Calculations with revPBE in SIESTA 5.4.2 yield the mean nearest-neighbour distance, formation energy and band gap of the 8 crystals that contain boron in the table.

| crystal | mean nearest-neighbour distance (Å) | formation energy (eV/atom) | band gap (eV) |
|---|---|---|---|
| GaBSb2 (P3m1) | 2.437 | 0.28 | 0.000 |
| FeNiMo4B4 (C2/m) | 2.094 | −0.47 | 0.000 |
| CrB (I4_1/amd) | 1.975 | −0.53 | 0.000 |
| InBN2 (P-4m2) | 1.806 | 0.04 | 0.777 |
| MgB2C2 (P-3m1) | 1.804 | 0.00 | 1.984 |
| InBN2 (P3m1) | 1.730 | 0.18 | 0.780 |
| B4C (R-3m) | 1.629 | −0.05 | 1.443 |
| BC2N (Pmm2) | 1.561 | −0.21 | 1.838 |

No clear relation between band gap and formation energy emerges from the table. The formation energy of GaBSb2, 0.28 eV/atom, is the highest in the table, and that of CrB, −0.53 eV/atom, is the lowest.

revPBE usually gives band gaps smaller than those measured.